We look at 16 crystals of three elements. The table gives their mean nearest-neighbour distance and density. The values were calculated in the unnamed code with r2SCAN.

| crystal | structure | mean nearest-neighbour distance (Å) | density (g/cm³) |
|---|---|---|---|
| HfNbMo2 | P2/m | 2.75 | 11.0 |
| MgZrO3 | R3c | 2.04 | 4.7 |
| CuAg2Sn | P2_1/m | 2.75 | 9.5 |
| Ta3VC4 | Pm-3m | 2.20 | 12.5 |
| ZnSiP2 | Ama2 | 2.25 | 3.4 |
| Co4PtSi10 | C2/m | 2.30 | 6.0 |
| ThScAs2 | P4/mmm | 2.90 | 7.2 |
| Ta4AlC3 | P6_3/mmc | 2.27 | 12.8 |
| Y2InN3 | P-3m1 | 2.40 | 6.6 |
| KCrO2 | C2/m | 2.18 | 4.3 |
| ThIr3B2 | P6/mmm | 2.41 | 16.5 |
| TiSn3O8 | C222 | 2.00 | 5.6 |
| AlInAs2 | Pmc2_1 | 2.50 | 4.8 |
| Ir3SiO8 | Immm | 1.86 | 10.2 |
| CaHgO2 | R-3m | 2.07 | 6.6 |
| In5As2P3 | Cm | 2.58 | 5.1 |

Compare the density with the mean nearest-neighbour distance. No clear pattern appears. Of all the crystals, ThScAs2 has the largest mean nearest-neighbour distance. It is 2.90 Å. At the other end stands Ir3SiO8, with 1.86 Å.